## Crystals that contain lanthanum compared by minimum direct gaps

Calculations with LDA in Quantum ESPRESSO provided the minimum direct gaps of 8 crystals that contain lanthanum, which are summarized in the table below. Before these calculations, all structures were relaxed with r2SCAN. The mean atomic mass listed in the table is not a calculated result. It follows directly from the chemical formula.

```
crystal             minimum direct gap (eV)  mean atomic mass (u)
La2BeSb2S (P-6m2)                     0.431                  93.7
LaCrS3 (R-3c)                         0.440                  57.4
La2BeSb2Se (P-6m2)                    0.607                 101.6
LaSO (Cmce)                           1.893                  62.3
LiLaTi2O6 (I-42m)                     2.052                  33.8
KLaTiO4 (P4/nmm)                      2.488                  41.4
La2Ti2O7 (Fd-3m)                      2.825                  44.1
LaVO4 (I4_1/amd)                      2.978                  42.3
```

When the crystals are compared pairwise, the one with the higher mean atomic mass mostly has the smaller minimum direct gap. Not every pair follows the rule. For La2Ti2O7 the mean atomic mass is 44.1 u and for LiLaTi2O6 it is 33.8 u, yet the minimum direct gap of La2Ti2O7 (2.825 eV) is larger than that of LiLaTi2O6 (2.052 eV). Among the entries, 5 contain oxygen. Their mean minimum direct gap is 2.447 eV, compared with 0.493 eV for the rest.